Below are substitution energy and density of states near the Fermi level for 11 zirconium-doped crystals. All numbers come from PBEsol calculations run in the unnamed code.

```
crystal    crystal structure                      defect  substitution energy (eV)  DOS within 0.4 eV of the Fermi level (states/eV per atom)
WN                   WC type  Zr-doped, cell of 36 atoms                     -3.40                                                       0.49
WMo3N4                    Cm  Zr-doped, cell of 32 atoms                     -2.14                                                       0.42
TiTaNb2N4               P3m1  Zr-doped, cell of 32 atoms                     -0.90                                                       0.32
MoP2                  Cmc2_1  Zr-doped, cell of 36 atoms                     -0.23                                                       0.22
TiSe               NiAs type  Zr-doped, cell of 36 atoms                     -0.17                                                       0.60
Hf5N4                   R-3m  Zr-doped, cell of 36 atoms                     -0.13                                                       0.43
Hf8CN4                  R-3m  Zr-doped, cell of 52 atoms                     -0.11                                                       0.43
Ti2NbSi2              P4/mbm  Zr-doped, cell of 30 atoms                      0.02                                                       0.50
HfW2             cubic Laves  Zr-doped, cell of 24 atoms                      0.06                                                       0.45
YGe3                    Cmcm  Zr-doped, cell of 32 atoms                      0.27                                                       0.31
Ti2InN              P6_3/mmc  Zr-doped, cell of 32 atoms                      0.27                                                       0.52
```

The 3 crystals that contain tungsten have a mean substitution energy of -1.83 eV. The others average -0.12 eV. Within this set, the density of states near the Fermi level cannot be read off from the substitution energy. For these neutral defects, energies are taken with atoms exchanged with the pure elements.